The table below gives the minimum direct gap, surface energy, ionisation energy and mean nearest-neighbour distance of 7 films with (110) faces, all calculated with PBEsol in VASP 6.6.1.

```
crystal	crystal structure	film	minimum direct gap (eV)	surface energy (J/m²)	ionisation energy (eV)	mean nearest-neighbour distance (Å)
Pb2TeS(110)	P4/mmm	12.6 Å	0.503	0.1	4.507	2.888
ZnS(110)	zinc blende	15.2 Å	2.292	0.5	6.028	2.290
SiO2(110)	rutile	11.9 Å	3.932	1.3	8.001	1.732
MgCdS2(110)	P4/mmm	15.9 Å	1.144	0.4	4.859	2.611
CuInS2(110)	I-42d	9.7 Å	0.665	0.5	5.137	2.292
GaP(110)	zinc blende	11.5 Å	1.636	0.9	5.303	2.334
BN(110)	zinc blende	5.1 Å	3.244	3.1	6.525	1.483
```

SiO2(110) has the highest ionisation energy in the table (8.001 eV). The lowest ionisation energy belongs to Pb2TeS(110) (4.507 eV). As a tendency, a higher ionisation energy goes with a larger minimum direct gap.

CuInS2(110) and MgCdS2(110) go against this. The ionisation energy of CuInS2(110) is higher (5.137 eV against 4.859 eV), but its minimum direct gap is smaller (0.665 eV against 1.144 eV). The mean ionisation energy is 5.133 eV for the 4 crystals that contain sulfur and 6.610 eV for the remainder.